# Minimum optical phonon frequency, minimum direct gap and density of crystals of space group Imm2: calculated values

The following table holds the minimum optical phonon frequency, minimum direct gap and density of 6 crystals of space group Imm2. The values come from calculations in VASP 6.6.1 with r2SCAN+D3(BJ).

| crystal | min. optical phonon at Γ (cm⁻¹) | minimum direct gap (eV) | density (g/cm³) |
|---|---|---|---|
| Ga3SbAsP | 23 | 0.723 | 5.16 |
| NaLiC2 | 174 | 3.828 | 1.52 |
| In3Sb2P | 44 | 0.146 | 5.48 |
| In3As2P | 55 | 0.447 | 5.35 |
| AgNO2 | 30 | 1.735 | 4.94 |
| In3SbAsP | 39 | 0.159 | 5.42 |

In this set, the minimum optical phonon frequency does not follow the minimum direct gap in any clear way. Splitting the table gives 3 crystals that contain antimony, with a mean minimum optical phonon frequency of 35 cm⁻¹. The other crystals average 86 cm⁻¹. The minimum optical phonon frequency ranges from 23 cm⁻¹ for Ga3SbAsP to 174 cm⁻¹ for NaLiC2.